### Calculated work function and density of states near the Fermi level of films with (10-10) faces

This table contains 16 films with (10-10) faces. Their work function and density of states near the Fermi level were computed in CP2K with LDA. Relaxation of the crystal structures was carried out earlier with PBE.

| crystal | crystal structure | film | work function (eV) | DOS within 0.2 eV of the Fermi level (states/eV per atom) |
|---|---|---|---|---|
| TiAlC2(10-10) | R-3m | 5.3 Å | 4.0 | 0.39 |
| ZrN(10-10) | NiAs type | 11.1 Å | 3.6 | 0.40 |
| Ti3CN2(10-10) | P-3m1 | 7.9 Å | 4.1 | 0.41 |
| Zr2CN(10-10) | R-3m | 3.8 Å | 3.0 | 0.41 |
| Al3Ni2(10-10) | P-3m1 | 10.5 Å | 4.6 | 0.43 |
| CrSb(10-10) | NiAs type | 10.4 Å | 5.0 | 0.46 |
| TiO(10-10) | P-62m | 16.0 Å | 3.6 | 0.48 |
| VMoN2(10-10) | P6_3/mmc | 12.1 Å | 5.1 | 0.48 |
| V3CN2(10-10) | P-3m1 | 5.1 Å | 4.7 | 0.63 |
| Zr2CO(10-10) | R-3m | 4.7 Å | 4.1 | 0.70 |
| V2AlC(10-10) | P6_3/mmc | 10.1 Å | 4.0 | 0.82 |
| TiAl3Ni2(10-10) | P-3m1 | 7.2 Å | 4.3 | 0.88 |
| LaZnNi(10-10) | P-62m | 6.3 Å | 3.0 | 0.91 |
| Ti2O(10-10) | CdI2 type | 15.5 Å | 3.4 | 0.94 |
| Sc2Pb(10-10) | P6_3/mmc | 13.3 Å | 3.8 | 1.61 |
| Ni(10-10) | hcp | 4.3 Å | 5.2 | 2.12 |

A mean work function of 3.6 eV is found for the 3 crystals that contain zirconium, compared with 4.2 eV for the rest. No consistent trend of the density of states near the Fermi level with the work function could be identified in the table.